## Table of density of states at the Fermi level and Fermi velocity for crystals that contain nickel

Calculations with rSCAN in VASP yield the density of states at the Fermi level and Fermi velocity of 7 crystals that contain nickel, which the table collects. The geometries come from an earlier relaxation with PBEsol. Unlike the other columns, the mean atomic mass is taken from the formula, not from the calculations.

| crystal | structure | mean atomic mass (u) | DOS at the Fermi level (states/eV per atom) | mean Fermi velocity (×10⁵ m/s) |
|---|---|---|---|---|
| NiCu | R-3m | 61 | 0.738 | 4.1 |
| NiCu | WC type | 61 | 0.731 | 4.0 |
| NiCu | Cmmm | 61 | 0.743 | 3.8 |
| VNiAu | Imm2 | 102 | 0.696 | 3.4 |
| VNiAg | Imm2 | 73 | 0.702 | 3.3 |
| TiNi | P4/nmm | 53 | 1.076 | 2.1 |
| NiCu | CsCl type | 61 | 1.426 | 2.0 |

On the whole, a higher mean atomic mass goes with a lower density of states at the Fermi level. Compare NiCu (CsCl type) and TiNi: the first has the higher mean atomic mass, 61 u against 53 u, but its density of states at the Fermi level is higher, 1.426 states/eV per atom against 1.076 states/eV per atom. With 1.426 states/eV per atom, NiCu (CsCl type) has the highest density of states at the Fermi level of all, while the density of states at the Fermi level of VNiAu, 0.696 states/eV per atom, is the lowest in the table.